I used MACE with MACE-MPA-0 to calculate the bulk modulus and Poisson's ratio of 10 crystals that contain hafnium. The table collects the results.

| crystal | structure | bulk modulus (GPa) | Poisson's ratio |
|---|---|---|---|
| ZrHf2CN2 | I4/mmm | 275.1 | 0.25 |
| HfTiN2 | P3m1 | 263.5 | 0.27 |
| ZrHfTi2N4 | Cccm | 256.4 | 0.28 |
| HfO2 | Pca2_1 | 207.5 | 0.28 |
| Zr2HfMoC2N2 | Pm | 237.2 | 0.30 |
| Hf2V2N3 | R3m | 229.7 | 0.32 |
| HfN | zinc blende | 175.8 | 0.32 |
| HfTi2NiSi4 | Pm | 153.3 | 0.35 |
| HfPtGe | half-Heusler | 163.6 | 0.36 |
| Zr2HfSiO8 | C222 | 176.7 | 0.37 |

Crystals with a higher Poisson's ratio mostly have a lower bulk modulus. One deviation concerns Zr2HfSiO8 and HfTi2NiSi4: with 0.37 against 0.35, Zr2HfSiO8 has the higher Poisson's ratio, yet its bulk modulus, 176.7 GPa, is higher than the 153.3 GPa of HfTi2NiSi4.

I split the table into the 6 crystals that contain nitrogen and the others. The mean bulk modulus is 239.6 GPa for the first group and 175.3 GPa for the second. Of the crystals listed, ZrHf2CN2 has the highest bulk modulus (275.1 GPa) and HfTi2NiSi4 the lowest bulk modulus (153.3 GPa).